# Calculated maximum atomic spin moments for crystals of three elements

For 12 crystals of three elements, the maximum atomic spin moments were calculated with revPBE in GPAW 26.7.0 and are given in the table. Prior to these calculations, the structures had been relaxed with PBEsol. The mean atomic mass column follows directly from the formula, not from the calculations.

| crystal | structure | mean atomic mass (u) | max. spin moment of an atom (μB) |
|---|---|---|---|
| CrCdTe2 | R3m | 105 | 3.41 |
| Co3Cu2Pt | Cmmm | 83 | 1.67 |
| MnRuAs | P-62m | 77 | 3.48 |
| MnMo3P4 | P-6m2 | 58 | 0.72 |
| Sc2Fe17C3 | R-3m | 49 | 2.40 |
| MnCoS | half-Heusler | 49 | 3.26 |
| AlCoNi | P3m1 | 48 | 1.08 |
| InCoO3 | cubic perovskite | 44 | 1.09 |
| FeCoB | Fmmm | 42 | 1.80 |
| ZnCoO2 | Cm | 39 | 2.27 |
| ZnNiO2 | Cm | 39 | 1.30 |
| InFe3O6 | R3 | 38 | 3.74 |

The maximum atomic spin moment ranges from 0.72 μB for MnMo3P4 to 3.74 μB for InFe3O6. Sorting by the maximum atomic spin moment does not bring the mean atomic mass into any recognisable order.